### Table of mean nearest-neighbour distance, maximum zone-centre phonon frequency without LO shift, minimum optical phonon frequency and density of states near the Fermi level for crystals of space group P-3m1

Using the unnamed code with PBE, we calculated the mean nearest-neighbour distance, maximum zone-centre phonon frequency without LO shift, minimum optical phonon frequency and density of states near the Fermi level of 9 crystals of space group P-3m1. The table summarises these values.

| crystal | mean nearest-neighbour distance (Å) | max. phonon at Γ, no LO shift (cm⁻¹) | min. optical phonon at Γ (cm⁻¹) | DOS within 0.2 eV of the Fermi level (states/eV per atom) |
|---|---|---|---|---|
| NbAlN2 | 2.0983 | 687 | 207 | 0.262 |
| Al3Ni2 | 2.4457 | 367 | 195 | 0.270 |
| YNbBe2Si2 | 2.3785 | 645 | 165 | 0.211 |
| BaCaSi4 | 2.6712 | 410 | 94 | 0.251 |
| SrAl2GaSi | 2.7014 | 346 | 58 | 0.306 |
| AuPtSn2 | 2.7855 | 165 | 51 | 0.470 |
| Cd3TeS2 | 2.8144 | 227 | 47 | 0.185 |
| Ge2Sn | 2.5791 | 240 | 42 | 0.099 |
| NbSn2O6 | 2.1612 | 572 | -43 | 0.332 |

For the maximum zone-centre phonon frequency without LO shift, the two extremes are NbAlN2, at 687 cm⁻¹, and AuPtSn2, at 165 cm⁻¹. There is a general tendency for the maximum zone-centre phonon frequency without LO shift to be lower in crystals whose mean nearest-neighbour distance is larger.

Not every pair follows this. Although YNbBe2Si2 has a larger mean nearest-neighbour distance than NbSn2O6 (2.3785 Å against 2.1612 Å), its maximum zone-centre phonon frequency without LO shift is higher (645 cm⁻¹ against 572 cm⁻¹). For the 3 crystals that contain niobium, the mean maximum zone-centre phonon frequency without LO shift comes to 635 cm⁻¹. The remaining crystals average 292 cm⁻¹. The negative values in the phonon table should not be read literally. They represent imaginary frequencies, which signal that this form of the structure is not stable.